# Crystals of two elements and their Fermi velocity, basal-plane product of resistivity and mean free path and density of states near the Fermi level

We tabulate the Fermi velocity, basal-plane product of resistivity and mean free path and density of states near the Fermi level for 15 crystals of two elements. Every entry was calculated. The method is LDA, and the program is VASP.

| crystal | structure | mean Fermi velocity (×10⁵ m/s) | basal-plane product of resistivity and mean free path (×10⁻¹⁶ Ω m²) | DOS within 0.2 eV of the Fermi level (states/eV per atom) |
|---|---|---|---|---|
| NbAs | WC type | 3.4 | 62.1 | 0.21 |
| HfH2 | I4/mmm | 5.1 | 18.8 | 0.16 |
| MoP | WC type | 6.4 | 12.4 | 0.38 |
| WP | WC type | 6.9 | 11.8 | 0.37 |
| TaW2 | I4/mmm | 8.8 | 8.9 | 0.36 |
| NbW2 | I4/mmm | 8.5 | 8.5 | 0.39 |
| MgB2 | P6/mmm | 8.5 | 8.2 | 0.23 |
| VB2 | P6/mmm | 5.1 | 7.5 | 0.39 |
| NbMo2 | CdI2 type | 7.7 | 6.7 | 0.53 |
| TaP2 | P6/mmm | 7.1 | 6.1 | 0.63 |
| TaB2 | P6/mmm | 9.1 | 5.7 | 0.32 |
| TaC2 | P6/mmm | 8.0 | 4.4 | 0.45 |
| PtIr | R-3m | 5.0 | 4.3 | 1.30 |
| IrRu | R-3m | 7.2 | 3.8 | 0.87 |
| RhIr | R-3m | 6.3 | 3.5 | 1.10 |

- Crystals with a higher density of states near the Fermi level mostly have a smaller basal-plane product of resistivity and mean free path. This is a tendency, not a strict rule.
- NbW2 and TaB2 go against this tendency. NbW2 has the higher density of states near the Fermi level, 0.39 states/eV per atom against 0.32 states/eV per atom. Yet its basal-plane product of resistivity and mean free path is larger, 8.5 ×10⁻¹⁶ Ω m² against 5.7 ×10⁻¹⁶ Ω m².
- NbAs has the largest basal-plane product of resistivity and mean free path in the table, at 62.1 ×10⁻¹⁶ Ω m². RhIr has the smallest, at 3.5 ×10⁻¹⁶ Ω m².